# Calculated band gap and energy above the bulk of sheets that contain hafnium

The calculations cover 8 sheets that contain hafnium. They were run with r2SCAN+rVV10 in VASP. The table collects the resulting band gap and energy above the bulk.

| crystal | form | band gap (eV) | energy above the bulk (J/m²) |
|---|---|---|---|
| HfSnO3 | single layer | 3.947 | 0.24 |
| Hf2TiS6 | single layer | 1.048 | 0.30 |
| HfSeS | 3 layers | 1.039 | 0.31 |
| HfSe2 | 4 layers | 0.849 | 0.31 |
| Zr2HfSnSe8 | 2 layers | 0.431 | 0.29 |
| HfTiSe2S2 | 2 layers | 0.363 | 0.33 |
| HfTaTe4 | 2 layers | 0.000 | 0.37 |
| ZrHfTe2S2 | 2 layers | 0.000 | 0.31 |

Crystals with a higher energy above the bulk mostly have a smaller band gap. This is a tendency, not a strict rule. HfSeS and Zr2HfSnSe8 do not fit the tendency. HfSeS has a higher energy above the bulk (0.31 J/m², against 0.29 J/m² for Zr2HfSnSe8). Its band gap is larger all the same (1.039 eV, against 0.431 eV).